### Volume per atom and formation energy of crystals that contain tellurium

Listed below are 9 crystals that contain tellurium together with their volume per atom and formation energy. All values were calculated with PBE+D3 using VASP.

```
crystal      structure  volume per atom (Å³)  formation energy (eV/atom)
Al3Te4           Fd-3m                28.087                      -0.320
BiSbTe3            R3m                33.447                      -0.184
ZnCd2Hg2Te5       Imm2                33.599                      -0.275
MgTe         rock salt                25.865                      -0.856
Al4TeSeS2         P3m1                24.945                      -0.679
AgInTe2            R3m                33.731                      -0.215
Ga3Te4           Fd-3m                29.054                      -0.182
In3Te4           Fd-3m                34.539                      -0.249
Ga2TeSe          P-6m2                27.901                      -0.455
```

- The volume per atom of In3Te4, 34.539 Å³, is the largest value in the table. At the other end, 24.945 Å³ is obtained for Al4TeSeS2.
- In general, the volume per atom is larger where the formation energy is higher.
- An exception is found for Ga3Te4 and In3Te4: the formation energy of Ga3Te4 is higher (-0.182 eV/atom against -0.249 eV/atom), yet its volume per atom is smaller (29.054 Å³ against 34.539 Å³).
- When one element is replaced by the next one down its group, the volume per atom rises at each step: Al3Te4 28.087 Å³, Ga3Te4 29.054 Å³, In3Te4 34.539 Å³.